## Sheets that contain aluminium: band gap and effective electron mass

I ran PBE calculations in VASP 6.6.1 for 7 sheets that contain aluminium, and the table collects the resulting band gap and effective electron mass.

| crystal | band gap (eV) | electron mass (mₑ) |
|---|---|---|
| AlInCdSe4 | 0.4 | 0.15 |
| AlInCdS4 | 1.0 | 0.21 |
| AlGaIn2Se4 | 1.6 | 0.19 |
| Al3GaSe4 | 2.0 | 0.49 |
| Al2GaInSe4 | 2.0 | 0.47 |
| Al5Ga2InSe8 | 2.0 | 0.54 |
| Al2NCl | 2.5 | 0.70 |

Crystals with a larger effective electron mass mostly turn out to have a larger band gap as well. AlInCdS4 and AlGaIn2Se4 break the pattern. With 0.21 mₑ, AlInCdS4 has the larger effective electron mass (against 0.19 mₑ for AlGaIn2Se4), while its band gap of 1.0 eV is smaller than the 1.6 eV of AlGaIn2Se4. The largest effective electron mass in the table belongs to Al2NCl, at 0.70 mₑ, and the smallest to AlInCdSe4, at 0.15 mₑ.